# Elastic constant C11 and maximum zone-centre phonon frequency without LO shift of crystals of two elements

Listed below are elastic constant C11 and maximum zone-centre phonon frequency without LO shift for 12 crystals of two elements. None of the values is measured, since all come from PBEsol calculations in VASP.

| crystal | C11 (GPa) | max. phonon at Γ, no LO shift (cm⁻¹) |
|---|---|---|
| Li3Zn (Fm-3m) | 28.07 | 376.9 |
| LiZr (CsCl type) | 71.07 | 406.0 |
| TaGa3 (Cu3Au type) | 120.17 | 205.3 |
| Al5Cu (I4/mcm) | 138.04 | 370.8 |
| MnZn2 (P4/mmm) | 149.49 | 292.9 |
| LaRu2 (cubic Laves) | 157.39 | 238.9 |
| HfCd2 (cubic Laves) | 170.18 | 260.7 |
| Nb3Al (Fm-3m) | 171.24 | 307.3 |
| AlMo3 (P4/mmm) | 299.89 | 347.1 |
| CuIr (WC type) | 468.74 | 248.9 |
| TiN (NiAs type) | 571.66 | 714.8 |
| IrRu (P-3m1) | 660.55 | 269.3 |

The maximum zone-centre phonon frequency without LO shift and the elastic constant C11 do not appear to be related in any clear way in these data. Of the crystals listed, TiN has the highest maximum zone-centre phonon frequency without LO shift, at 714.8 cm⁻¹. The lowest maximum zone-centre phonon frequency without LO shift belongs to TaGa3, at 205.3 cm⁻¹.